For 10 crystals that contain zirconium, the elastic constant C44 and elastic constant C11 given here were calculated with SevenNet-l3i5, using SevenNet 0.13.0.

```
crystal              C44 (GPa)  C11 (GPa)
Zr3HfN4 (P4/mmm)          96.7        403
ZrMoN2 (R-3m)             91.3        393
ZrMoN2 (P-6)              69.9        318
Ba2SrZr3O9 (P4/mmm)       72.6        297
CaZrO3 (P4mm)              0.8        216
Ca2ZrPbO6 (P4/mmm)        49.7        215
Zr3GaMo3Sn (R3)           67.4        213
Zr2V2SiGe (P4mm)          55.5        176
Zr3N4 (I-43d)             37.6        158
ZrAl3 (Cu3Au type)        27.4        138
```

Among the crystals listed, Zr3HfN4 has the highest elastic constant C44, at 96.7 GPa, and CaZrO3 the lowest, at 0.8 GPa. For most pairs of crystals in the table, the one with the higher elastic constant C44 also has the higher elastic constant C11. An exception is Zr2V2SiGe compared with CaZrO3: its elastic constant C44 is higher, 55.5 GPa against 0.8 GPa, yet its elastic constant C11, 176 GPa, is lower than the 216 GPa of CaZrO3. Separating the 4 crystals that contain nitrogen from the others gives mean elastic constant C44 values of 73.9 GPa and 45.6 GPa respectively.